Calculated values of the formation energy, mean nearest-neighbour distance and birefringence are reported for 6 crystals of four elements. The unnamed code was used throughout, with LDA as the method.

| crystal | structure | formation energy (eV/atom) | mean nearest-neighbour distance (Å) | birefringence, extraordinary less ordinary index |
|---|---|---|---|---|
| ThHfSi2O8 | I-4m2 | −3.564 | 1.73 | 0.0560 |
| MgZnIn4O8 | F-43m | −1.978 | 2.04 | 0.0000 |
| YScV2O8 | I-4 | −3.259 | 1.80 | −0.1308 |
| BaBiAsO6 | P312 | −1.842 | 1.96 | −0.3058 |
| CaBiAsO6 | P312 | −1.847 | 1.93 | −0.3395 |
| SrBiAsO6 | P312 | −1.853 | 1.94 | −0.3450 |

In most cases, the birefringence is lower where the formation energy is higher. Contrary to this tendency, BaBiAsO6 has a higher formation energy than SrBiAsO6 (−1.842 eV/atom against −1.853 eV/atom), while its birefringence is higher (-0.3058 against -0.3450). Among the crystals considered, ThHfSi2O8 has the highest birefringence, at 0.0560, while the lowest birefringence, -0.3450, is obtained for SrBiAsO6.